**Mean nearest-neighbour distance, density of states near the Fermi level and lattice parameter b in crystals of space group C2/m that contain tellurium, calculated values**

r2SCAN+D3(BJ) calculations in VASP supply the mean nearest-neighbour distance, density of states near the Fermi level and lattice parameter b for the 8 crystals of space group C2/m that contain tellurium of this table.

| crystal | mean nearest-neighbour distance (Å) | DOS within 0.2 eV of the Fermi level (states/eV per atom) | b (Å) |
|---|---|---|---|
| TaPt2Te6 | 2.713 | 0.449 | 3.946 |
| In4Te3S3 | 2.664 | 0.110 | 3.961 |
| Sb2AsTe2 | 2.722 | 0.146 | 4.173 |
| NbSnTe4 | 2.829 | 0.401 | 3.819 |
| TaTe2 | 2.736 | 0.363 | 3.662 |
| Hf3Te2Se2S2 | 2.628 | 0.103 | 3.770 |
| GaSbTeSe2 | 2.693 | 0.275 | 3.923 |
| NbTe2 | 2.741 | 0.386 | 3.665 |

The density of states near the Fermi level ranges from 0.103 states/eV per atom for Hf3Te2Se2S2 to 0.449 states/eV per atom for TaPt2Te6. Where the density of states near the Fermi level is higher, the mean nearest-neighbour distance is usually larger as well. TaPt2Te6 runs against this: its density of states near the Fermi level is higher than that of TaTe2 (0.449 states/eV per atom against 0.363 states/eV per atom), yet its mean nearest-neighbour distance is smaller (2.713 Å against 2.736 Å).